The following 20 crystals that contain cobalt are shown with net spin moments per atom. The calculations used vdW-DF-cx and were run in SIESTA. The structures were relaxed with PBEsol before these calculations. The mean atomic mass was not calculated with the other values. It is taken from the formula.

| crystal | structure | mean atomic mass (u) | net moment per atom (μB) |
|---|---|---|---|
| HfCoNiSi2 | I-4m2 | 70 | 0.000 |
| Co2W | cubic Laves | 101 | 0.000 |
| CoNi3H4 | Pm-3m | 30 | 0.096 |
| CoSi | CsCl type | 44 | 0.211 |
| Co3Cu3Sn2 | R-3m | 76 | 0.394 |
| Co3Au3Sn2 | R-3m | 126 | 0.424 |
| Co2MoGe | Heusler | 72 | 0.456 |
| Co2RhMo | P3m1 | 79 | 0.610 |
| Co2RhRu | P3m1 | 80 | 0.725 |
| CoCu | R-3m | 61 | 0.749 |
| Co2NiCu | Imm2 | 60 | 0.939 |
| Co3Ru | R-3m | 69 | 1.001 |
| FeCo2NiPd4 | Pm | 82 | 1.056 |
| Co3Ir | R-3m | 92 | 1.206 |
| FeCo2Ge | Heusler | 62 | 1.334 |
| Fe2Co3Ni3 | P4mm | 58 | 1.452 |
| CoRh | CsCl type | 81 | 1.481 |
| Co6Rh | Cmcm | 65 | 1.531 |
| FeCo2 | Cmcm | 58 | 1.731 |
| Fe4Co2NiPt | Cmmm | 74 | 1.781 |

In this table, the net spin moment per atom does not clearly track the mean atomic mass. Some of these crystals exist only on paper. Calculations of this kind do not show which ones can be made.